The table below gives the calculated band gaps of 6 crystals of space group P-3m1, obtained with optB88-vdW in Quantum ESPRESSO 7.5. Relaxation of the structures had been done with PBEsol ahead of these runs. Note on the columns: the mean atomic mass is taken from the formula, not calculated.

| crystal | mean atomic mass (u) | band gap (eV) |
|---|---|---|
| Ba2HN | 72 | 1.5 |
| Sr2HN | 48 | 1.8 |
| Sc2InN3 | 41 | 1.1 |
| Co2NiSi6 | 38 | 0.0 |
| Sc2GaN3 | 34 | 0.8 |
| Sc2AlN3 | 26 | 0.5 |

The largest band gap belongs to Sr2HN (1.8 eV), the smallest band gap to Co2NiSi6 (0.0 eV). The band gap generally follows the mean atomic mass: where one is higher, the other is usually larger. Compare Ba2HN and Sr2HN: 72 u against 48 u for the mean atomic mass, but 1.5 eV against 1.8 eV for the band gap, so the band gap of Ba2HN is smaller despite its higher mean atomic mass. In Sc2AlN3 0.5 eV, Sc2GaN3 0.8 eV, Sc2InN3 1.1 eV, where one element moves down its group, the band gap goes up at every step.